**Films that contain arsenic, calculated electron affinity and band gap**

Below are 9 films that contain arsenic with their electron affinity and band gap. All values were calculated with HSE06+D3(BJ) using VASP. All calculations use structures relaxed earlier with r2SCAN.

```
crystal,crystal structure,film,electron affinity (eV),band gap (eV)
GaIn2Sb2As(010),Imm2,19.9 Å,4.40,0.51
Al2InSb2As(010),Cm,6.6 Å,4.52,0.82
CdSnAs2(110),I-42d,6.5 Å,4.49,0.88
AlIn2SbAs2(100),Imm2,6.5 Å,4.37,0.90
GaIn2SbAs2(010),Imm2,19.3 Å,3.95,0.96
BaAgAs(11-20),P6_3/mmc,9.1 Å,2.66,0.97
In3Sb2As(100),I-4m2,9.0 Å,3.76,1.21
InAs(110),zinc blende,10.7 Å,3.95,1.29
Ga3In2As4P(11-20),R3m,4.1 Å,3.35,2.33
```

- Band gap and electron affinity tend to move in opposite directions in this table.
- The tendency fails for InAs(110) and BaAgAs(11-20). Although InAs(110) has the larger band gap (1.29 eV against 0.97 eV), its electron affinity is larger (3.95 eV against 2.66 eV).
- The largest electron affinity in the table belongs to Al2InSb2As(010) (4.52 eV), the smallest to BaAgAs(11-20) (2.66 eV).
- Averaged over the 5 crystals that contain antimony, the electron affinity is 4.20 eV. For the remaining crystals it is 3.61 eV.